Calculated electron affinity and minimum direct gap of films with (100) faces

This table contains 9 films with (100) faces. Their electron affinity and minimum direct gap were computed in VASP with PBE+D3(BJ). Prior to these calculations, all structures were relaxed with PBEsol.

| crystal | crystal structure | film | electron affinity (eV) | minimum direct gap (eV) |
|---|---|---|---|---|
| In2PN(100) | – | 8 Å, P at the surface | 4.37 | 0.944 |
| Bi2SO2(100) | I4/mmm | 7.6 Å | 3.20 | 1.837 |
| SiGe2Sn(100) | Pmn2_1 | 10.3 Å, H-capped | 3.55 | 0.969 |
| BaIF(100) | P4/nmm | 4.6 Å | 2.29 | 4.104 |
| NaZnP(100) | P4/nmm | 12.0 Å | 2.90 | 0.784 |
| AlInO3(100) | C2/m | 18.9 Å | 3.99 | 2.681 |
| AlPO4(100) | I-4 | 10.1 Å | 4.50 | 3.907 |
| In4SbPN2(100) | – | 8 Å, Sb at the surface | 4.01 | 1.009 |
| Rb2S3(100) | Cmc2_1 | 7.4 Å | 2.75 | 1.729 |

In this set, the electron affinity and the minimum direct gap appear to be unrelated. Although AlInO3(100) and In4SbPN2(100) have almost equal electron affinities (3.99 eV and 4.01 eV), their minimum direct gaps are clearly different, at 2.681 eV and 1.009 eV. Among the crystals, 3 contain indium. Their mean electron affinity is 4.12 eV, against 3.20 eV for the remainder.